Crystals that contain fluorine: volume per atom and effective electron mass

Using Quantum ESPRESSO 7.5 with PBE, we calculated the volume per atom and effective electron mass of 18 crystals that contain fluorine. The table summarises these values. We should keep in mind that the mean atomic mass comes from the formula alone, not from the calculations.

| crystal | structure | mean atomic mass (u) | volume per atom (Å³) | electron mass (mₑ) |
|---|---|---|---|---|
| Rb2NiF6 | Fm-3m | 38.2 | 18.0 | 3.8 |
| SrPdF4 | I4/mcm | 45.0 | 15.8 | 1.9 |
| CuAsF4 | R-3m | 35.7 | 12.7 | 1.2 |
| PdPbF4 | I4/mcm | 64.9 | 16.3 | 1.2 |
| CuSbF4 | R-3m | 43.5 | 14.2 | 1.1 |
| NaLiSb2F12 | R-3m | 31.3 | 17.6 | 1.0 |
| Li2SbOF5 | P3_1 | 27.4 | 11.6 | 0.9 |
| RbKGeF6 | P3m1 | 34.6 | 16.4 | 0.7 |
| Ca2MgCdF8 | Pmm2 | 30.7 | 13.0 | 0.6 |
| Ca3Br4F2 | I4/mmm | 53.1 | 34.6 | 0.6 |
| TlF | zinc blende | 111.7 | 29.0 | 0.6 |
| CsNa3F4 | Pm-3m | 34.7 | 18.9 | 0.5 |
| KIn2MoF6 | Fm-3m | 47.9 | 19.3 | 0.5 |
| LiAgF2 | P4/mmm | 38.2 | 13.8 | 0.5 |
| ZnF2 | Pbcn | 34.5 | 11.9 | 0.4 |
| KCdCO3F | P-6m2 | 32.9 | 14.6 | 0.4 |
| CsCdF3 | cubic perovskite | 60.5 | 18.8 | 0.4 |
| SrBrF | P4/nmm | 62.2 | 22.7 | 0.3 |

There is a general tendency for the mean atomic mass to be higher in crystals whose volume per atom is larger. Not every pair follows this. Although NaLiSb2F12 has a larger volume per atom than LiAgF2 (17.6 Å³ against 13.8 Å³), its mean atomic mass is lower (31.3 u against 38.2 u).